### Table of minimum optical phonon frequency, maximum zone-centre phonon frequency without LO shift and formation energy for crystals of four elements

For 9 crystals of four elements, the minimum optical phonon frequency, maximum zone-centre phonon frequency without LO shift and formation energy were calculated in VASP with PBEsol, and the table collects the results.

```
crystal     structure  min. optical phonon at Γ (cm⁻¹)  max. phonon at Γ, no LO shift (cm⁻¹)  formation energy (eV/atom)
KMgHBr2          Pmmm                               69                               1339.82                     -1.2398
ScTaSi2O8       I-4m2                              134                               1030.67                     -3.0627
Na2AlCoO4        C2/m                              193                                610.11                     -2.0078
MgScNO         P4/mmm                              249                                541.24                     -2.3815
SrLi3GaTe4      P-43m                               41                                368.75                     -0.6997
TiAlPtW          P4mm                              116                                333.40                     -0.4548
Zn3SnSe2S2       Cmm2                               37                                332.14                     -0.5301
CdPb2Te2S       P-3m1                               48                                186.13                     -0.3858
NaSbTeSe          R3m                               83                                178.24                     -0.5354
```

As a tendency, crystals with a higher maximum zone-centre phonon frequency without LO shift showed a lower formation energy. One exception was KMgHBr2: its maximum zone-centre phonon frequency without LO shift was higher than that of MgScNO (1339.82 cm⁻¹ against 541.24 cm⁻¹), yet its formation energy was higher (-1.2398 eV/atom against -2.3815 eV/atom). The formation energy ranged from -3.0627 eV/atom for ScTaSi2O8 to -0.3858 eV/atom for CdPb2Te2S.

Whether all of these crystals can be made was not settled by the calculations, and some are known only on paper.